## Data for crystals that contain scandium: calculated band gaps

Listed here are 14 crystals that contain scandium with their band gaps. These are calculated values, obtained with mBJ in VASP, not measurements. The crystal structures were relaxed beforehand with PBE, a different method from the one used for the values here. Unlike the other columns, the mean atomic mass was not calculated but simply taken from the formula.

```json
[
  {"crystal": "Sc2SiGeO7 (Cm)", "band gap (eV)": 5.7, "mean atomic mass (u)": 27.51},
  {"crystal": "YScO3 (R3c)", "band gap (eV)": 5.7, "mean atomic mass (u)": 36.37},
  {"crystal": "ScAlO3 (R3)", "band gap (eV)": 5.6, "mean atomic mass (u)": 23.99},
  {"crystal": "Sc3AlO6 (Cm)", "band gap (eV)": 4.9, "mean atomic mass (u)": 25.78},
  {"crystal": "KScHf2O6 (Pmm2)", "band gap (eV)": 4.7, "mean atomic mass (u)": 53.70},
  {"crystal": "LaScNb2O8 (I-4)", "band gap (eV)": 4.3, "mean atomic mass (u)": 41.47},
  {"crystal": "ScZnGaO4 (R3m)", "band gap (eV)": 3.9, "mean atomic mass (u)": 34.87},
  {"crystal": "ScAl5N6 (R32)", "band gap (eV)": 3.8, "mean atomic mass (u)": 21.99},
  {"crystal": "ScTaSn2O6 (P4/mmm)", "band gap (eV)": 2.4, "mean atomic mass (u)": 55.93},
  {"crystal": "Sc3AlN4 (Pm)", "band gap (eV)": 2.0, "mean atomic mass (u)": 27.23},
  {"crystal": "Y2Sc3In2N7 (Imm2)", "band gap (eV)": 1.9, "mean atomic mass (u)": 45.74},
  {"crystal": "YSc2Al2N5 (C2/m)", "band gap (eV)": 1.6, "mean atomic mass (u)": 30.28},
  {"crystal": "Sc2AlN3 (Immm)", "band gap (eV)": 1.5, "mean atomic mass (u)": 26.49},
  {"crystal": "Y2Sc9GaN12 (C2/m)", "band gap (eV)": 1.2, "mean atomic mass (u)": 34.18}
]
```

A mean band gap of 4.7 eV is found for the 8 crystals that contain oxygen, against 2.0 eV for all other crystals in the table. In this table the band gap and the mean atomic mass show no clear relation to each other.